### Crystals of three elements and their longitudinal speed of sound and minimum optical phonon frequency

The longitudinal speed of sound and minimum optical phonon frequency given below for 14 crystals of three elements were obtained from PET-OMAD-S calculations performed with UPET.

```json
[
  {"crystal": "Si3GeO8", "structure": "Pmmm", "longitudinal speed of sound (km/s)": 10.38, "min. optical phonon at Γ (cm⁻¹)": 176},
  {"crystal": "Al3PN2", "structure": "Imm2", "longitudinal speed of sound (km/s)": 9.25, "min. optical phonon at Γ (cm⁻¹)": 203},
  {"crystal": "AlCuO2", "structure": "R-3m", "longitudinal speed of sound (km/s)": 7.42, "min. optical phonon at Γ (cm⁻¹)": 143},
  {"crystal": "ScCo2Si2", "structure": "I4/mmm", "longitudinal speed of sound (km/s)": 7.24, "min. optical phonon at Γ (cm⁻¹)": 197},
  {"crystal": "Al6CuRu2", "structure": "C2/m", "longitudinal speed of sound (km/s)": 6.03, "min. optical phonon at Γ (cm⁻¹)": 82},
  {"crystal": "Hf4CN3", "structure": "C2/c", "longitudinal speed of sound (km/s)": 5.88, "min. optical phonon at Γ (cm⁻¹)": 124},
  {"crystal": "Hf3MoN4", "structure": "P-6m2", "longitudinal speed of sound (km/s)": 5.82, "min. optical phonon at Γ (cm⁻¹)": 85},
  {"crystal": "Sc3GaGe", "structure": "Pm-3m", "longitudinal speed of sound (km/s)": 5.57, "min. optical phonon at Γ (cm⁻¹)": -35},
  {"crystal": "HgSiN2", "structure": "R3m", "longitudinal speed of sound (km/s)": 5.19, "min. optical phonon at Γ (cm⁻¹)": 54},
  {"crystal": "TiAlW2", "structure": "P4/mmm", "longitudinal speed of sound (km/s)": 4.66, "min. optical phonon at Γ (cm⁻¹)": 117},
  {"crystal": "MgGeSe3", "structure": "R-3", "longitudinal speed of sound (km/s)": 4.25, "min. optical phonon at Γ (cm⁻¹)": 74},
  {"crystal": "CsCaH3", "structure": "cubic perovskite", "longitudinal speed of sound (km/s)": 4.13, "min. optical phonon at Γ (cm⁻¹)": 112},
  {"crystal": "Mg4Te3S", "structure": "Cm", "longitudinal speed of sound (km/s)": 3.91, "min. optical phonon at Γ (cm⁻¹)": 36},
  {"crystal": "Pb4CCl4", "structure": "I4/mmm", "longitudinal speed of sound (km/s)": 2.69, "min. optical phonon at Γ (cm⁻¹)": -119}
]
```

Al3PN2 shows the highest minimum optical phonon frequency of all entries, 203 cm⁻¹. At the other end of the range lies Pb4CCl4, with -119 cm⁻¹. The minimum optical phonon frequency and the longitudinal speed of sound are positively correlated in this set, in that a higher minimum optical phonon frequency usually goes together with a higher longitudinal speed of sound. CsCaH3 and Sc3GaGe depart from this trend: CsCaH3 has the higher minimum optical phonon frequency (112 cm⁻¹ against -35 cm⁻¹), yet its longitudinal speed of sound is lower (4.13 km/s against 5.57 km/s).

In the phonon frequencies tabulated below, a negative entry stands for an imaginary frequency. Such a mode means that the structure is unstable in this form.